# Table of lattice parameter a, density and band gap, crystals with the fluorite structure

For 9 crystals with the fluorite structure I calculated lattice parameter a, density and band gap with PBE+D3. The runs were done in CP2K, and the results are in the table.

| crystal | a (Å) | density (g/cm³) | band gap (eV) |
|---|---|---|---|
| CaBr2 | 7.15 | 3.636 | 3.9 |
| CaCl2 | 6.72 | 2.432 | 4.9 |
| SrF2 | 5.84 | 4.179 | 6.8 |
| CaF2 | 5.51 | 3.103 | 7.2 |
| CdF2 | 5.47 | 6.106 | 2.9 |
| CeO2 | 5.45 | 7.060 | 1.9 |
| CaH2 | 5.32 | 1.856 | 0.0 |
| ZnF2 | 5.06 | 5.295 | 3.3 |
| SiO2 | 4.57 | 4.174 | 1.8 |

The largest lattice parameter a in the table belongs to CaBr2 (7.15 Å), the smallest to SiO2 (4.57 Å). As a rule, lattice parameter a and band gap go up together here: a larger lattice parameter a mostly comes with a larger band gap. Compare CaBr2 with CaF2: lattice parameter a 7.15 Å against 5.51 Å, so CaBr2 has the larger lattice parameter a. Its band gap, 3.9 eV, is still smaller than the 7.2 eV of CaF2. CaF2 and CeO2 have nearly the same lattice parameter a (5.51 Å and 5.45 Å) but clearly different band gap (7.2 eV and 1.9 eV). Band gaps from PBE+D3 are usually smaller than measured ones.